Calculated Poisson's ratio, longitudinal speed of sound and effective electron mass are tabulated for 8 crystals that contain tin. Calculations were done with LDA in VASP.

```
crystal                    Poisson's ratio  longitudinal speed of sound (km/s)  electron mass (mₑ)
Cs2SnPbI6 (Pmc2_1)                    0.30                                 2.3               0.463
SnSiO4 (Pc)                           0.21                                 4.2               0.573
BaSnO3 (cubic perovskite)             0.24                                 6.4               0.174
Hf4TiSi2SnO16 (P-4m2)                 0.36                                 6.7               0.713
Hf2GeSnO8 (Immm)                      0.30                                 6.7               0.356
ZrSnO3 (cubic perovskite)             0.31                                 6.8               0.241
SnSiO4 (I-4m2)                        0.34                                 7.5               0.321
SrTi2SnO6 (Fm-3m)                     0.27                                 7.8               0.562
```

Of all entries, Hf4TiSi2SnO16 has the largest effective electron mass (0.713 mₑ) and BaSnO3 the smallest (0.174 mₑ). No consistent trend links the longitudinal speed of sound to the effective electron mass across these crystals. With almost equal longitudinal speed of sound, 6.7 km/s for Hf4TiSi2SnO16 and 6.8 km/s for ZrSnO3, the two still differ clearly in effective electron mass (0.713 mₑ and 0.241 mₑ). A mean effective electron mass of 0.536 mₑ is found for the 3 crystals that contain silicon, against 0.359 mₑ for the rest.